Here we give the mean nearest-neighbour distance and density of states near the Fermi level for 11 crystals that contain cadmium. These are calculated values, obtained with LDA in CP2K.

| crystal | mean nearest-neighbour distance (Å) | DOS within 0.2 eV of the Fermi level (states/eV per atom) |
|---|---|---|
| LaCd (CsCl type) | 3.324 | 1.2 |
| YCd (CsCl type) | 3.155 | 1.2 |
| Ga5Cd (P-6m2) | 2.910 | 0.3 |
| CdSiSb2 (R3m) | 2.604 | 0.3 |
| CdSe (rock salt) | 2.796 | 0.3 |
| Cd6SbAs3 (R-3m) | 2.731 | 0.3 |
| Cd3Ni4Si3 (Pm) | 2.377 | 0.3 |
| CdSnS2 (P4/mmm) | 2.762 | 0.2 |
| Cd4PbS5 (I4/mmm) | 2.674 | 0.1 |
| CdSiF6 (P4/mmm) | 1.822 | 0.1 |
| ZnCdO2 (P4/mmm) | 2.087 | 0.1 |

There is a general trend for the mean nearest-neighbour distance and the density of states near the Fermi level to rise together, although it does not hold for every crystal. CdSnS2 goes against the trend when set beside CdSiSb2. Its mean nearest-neighbour distance is larger, 2.762 Å against 2.604 Å, while its density of states near the Fermi level is lower, 0.2 states/eV per atom against 0.3 states/eV per atom. Likewise, Cd4PbS5 has a larger mean nearest-neighbour distance than Cd3Ni4Si3 (2.674 Å and 2.377 Å), and yet the density of states near the Fermi level is lower for Cd4PbS5, with 0.1 states/eV per atom as opposed to 0.3 states/eV per atom for Cd3Ni4Si3. CdSiF6 and LaCd mark the lower and upper limits of the mean nearest-neighbour distance, with 1.822 Å and 3.324 Å respectively.